For 9 crystals of space group Cm that contain phosphorus, the table reports minimum direct gaps as obtained from calculations with PBE. These calculations were carried out in VASP. Unlike the other columns, the mean atomic mass comes from the formula alone.

```
crystal      mean atomic mass (u)  minimum direct gap (eV)
K4P3Br3                      48.9                    1.898
Ga2B3P2N3                    27.6                    1.855
AlIn3B2P6                    48.2                    0.582
K4P3Cl3                      35.6                    1.943
Al5GaAsP5                    36.2                    1.837
Al5AsP3N                     31.7                    0.320
K4P3I3                       63.0                    1.942
Al3Ga2As2P3                  46.3                    1.728
HfGeSn2P4                    76.6                    0.790
```

At 1.943 eV, the minimum direct gap of K4P3Cl3 is the largest in the set. At 0.320 eV, that of Al5AsP3N is the smallest. The mean atomic mass and the minimum direct gap do not appear to be related in any clear way in these data. Averaged over the 3 crystals that contain potassium, the minimum direct gap is 1.928 eV. For the rest of the table the mean is 1.185 eV. Moving one element down its group gives the series K4P3Cl3 1.943 eV, K4P3Br3 1.898 eV, K4P3I3 1.942 eV. The minimum direct gap rises at some steps and falls at others.